The table below lists the surface energy, work function and mean nearest-neighbour distance of 9 films with (100) faces that contain tin. I calculated all values with r2SCAN in the unnamed code.

| crystal | crystal structure | film | surface energy (J/m²) | work function (eV) | mean nearest-neighbour distance (Å) |
|---|---|---|---|---|---|
| AuSnAs(100) | C2 | 16.7 Å | 0.51 | 4.979 | 2.5497 |
| Ni3Sn(100) | Pmmn | 4.2 Å | 1.52 | 4.707 | 2.4856 |
| Si2GeSnC2(100) | Imm2 | 4.7 Å | 1.75 | 4.682 | 1.9983 |
| AuSn2(100) | Pbca | 3.5 Å | 0.53 | 4.517 | 2.7046 |
| CuAg2Sn(100) | Pmn2_1 | 6.9 Å | 0.76 | 4.481 | 2.7877 |
| NiAg2Sn(100) | Pmn2_1 | 4.6 Å | 0.80 | 4.335 | 2.6539 |
| SnPb2Se3(100) | Immm | 10.7 Å | 0.45 | 4.123 | 2.9047 |
| AuPdSn8(100) | C222 | 6.6 Å | 0.42 | 3.999 | 2.7740 |
| La2Ni2Sn(100) | P4/mbm | 3.7 Å | 1.06 | 2.318 | 2.5097 |

The surface energy and the mean nearest-neighbour distance tend to move in opposite directions: where the surface energy is higher, the mean nearest-neighbour distance is mostly smaller. One counterexample is CuAg2Sn(100) compared with AuSnAs(100). Its surface energy is higher (0.76 J/m² versus 0.51 J/m²), while its mean nearest-neighbour distance is larger (2.7877 Å versus 2.5497 Å).